**Computed density of states near the Fermi level, distance to the site's neighbours and change in volume per atom for point defects in crystals that contain tellurium**

Calculated values of the density of states near the Fermi level, distance to the site's neighbours and change in volume per atom are reported for 10 point defects in crystals that contain tellurium. The unnamed code was used throughout, with rVV10 as the method.

```
crystal    crystal structure                                           defect  DOS within 0.4 eV of the Fermi level (states/eV per atom)  mean distance to neighbours (Å)  change in volume (%)
ZrMo3Te8                  Pm                        P-doped, cell of 24 atoms                                                        0.6                           2.5038                 -0.46
HfTe2              CdI2 type                        S-doped, cell of 27 atoms                                                        0.3                           2.5648                 -0.96
Hf3Te2                I4/mmm                                          5.56% S                                                        0.6                           2.6731                 -1.00
SiTe2              CdI2 type                       Pt-doped, cell of 27 atoms                                                        0.5                           2.7343                 -0.68
Ge2Sb2Te5              P-3m1                       Pt-doped, cell of 36 atoms                                                        0.3                           2.7857                 -2.41
TiTe2              CdI2 type                       Ta-doped, cell of 27 atoms                                                        0.6                           2.8258                  0.21
ZrSnTe4                P-3m1                       Al-doped, cell of 24 atoms                                                        0.5                           2.8356                 -1.85
HgSnTeSe                  Pm  25% As, −1.6% biaxial strain in the (100) plane                                                        0.4                           2.9870                 -1.20
Zr3Te2                I4/mmm                        I-doped, cell of 25 atoms                                                        0.8                           3.0581                  0.45
GeSnTe2               Pmn2_1                                         12.5% Bi                                                        0.1                           3.0587                 -0.76
```

No clear relation between the density of states near the Fermi level and the distance to the site's neighbours is apparent in this table.